## Lattice parameter a, elastic constant C44, minimum direct gap and linear thermal expansion coefficient at 300 K for a set of crystals of space group I-4 that contain selenium

The table lists the lattice parameter a, elastic constant C44, minimum direct gap and linear thermal expansion coefficient at 300 K of 6 crystals of space group I-4 that contain selenium. All values were calculated with PBEsol in VASP 6.6.1.

```
crystal,a (Å),C44 (GPa),minimum direct gap (eV),linear thermal expansion at 300 K (×10⁻⁶/K)
Sc2CdSe4,5.848,11.5,2.348,8
Al2CdSe4,5.743,30.1,2.026,8
Ga2CdSe4,5.728,30.2,1.358,9
ZrSnSe4,5.777,9.4,1.064,17
Ga2HgSe4,5.728,29.5,0.916,10
In2CdSe4,5.848,22.8,0.851,9
```

Sorting by minimum direct gap roughly reverses the order by linear thermal expansion coefficient at 300 K. Crystals with a larger minimum direct gap mostly have a smaller linear thermal expansion coefficient at 300 K. The trend does not hold for ZrSnSe4 and In2CdSe4. Minimum direct gap: 1.064 eV for ZrSnSe4, 0.851 eV for In2CdSe4. Linear thermal expansion coefficient at 300 K: 17 ×10⁻⁶/K for ZrSnSe4, 9 ×10⁻⁶/K for In2CdSe4. So ZrSnSe4 has the larger minimum direct gap, but its linear thermal expansion coefficient at 300 K is larger.